The Debye temperature, volume per atom, longitudinal speed of sound and net spin moment per atom of crystals that contain chromium compared

For this exercise we take 9 crystals that contain chromium and tabulate their Debye temperature, volume per atom, longitudinal speed of sound and net spin moment per atom, values that were calculated with r2SCAN using the unnamed code.

```
crystal    structure  elastic Debye temperature (K)  volume per atom (Å³)  longitudinal speed of sound (km/s)  net moment per atom (μB)
CrPdPt3           Cm                          274.5                 14.95                               4.305                      0.60
Cr2Pd3Pt5         Pm                          275.0                 14.93                               4.335                      0.62
Cr2Pd3Pt3       Fmmm                          319.8                 14.71                               4.592                      0.73
CrPd4           I4/m                          282.3                 14.83                               4.638                      0.71
Cr2Pd5Pt      I4/mmm                          320.5                 14.72                               4.694                      0.78
CsCrS2          R-3m                          330.4                 23.12                               4.866                      0.75
ZnCr2O4     I4_1/amd                          582.6                 10.27                               7.506                      0.00
CrN           I4/mmm                          889.3                  8.95                               9.278                      0.00
VCrB4           Pmma                         1090.2                  7.80                              10.395                      0.37
```

The volume per atom and the Debye temperature tend to move in opposite directions: where the volume per atom is larger, the Debye temperature is usually lower. One exception is CsCrS2 compared with CrPd4. Its volume per atom of 23.12 Å³ exceeds the 14.83 Å³ of CrPd4, while its Debye temperature of 330.4 K is higher than the 282.3 K of CrPd4. The volume per atom ranges from 7.80 Å³ for VCrB4 up to 23.12 Å³ for CsCrS2.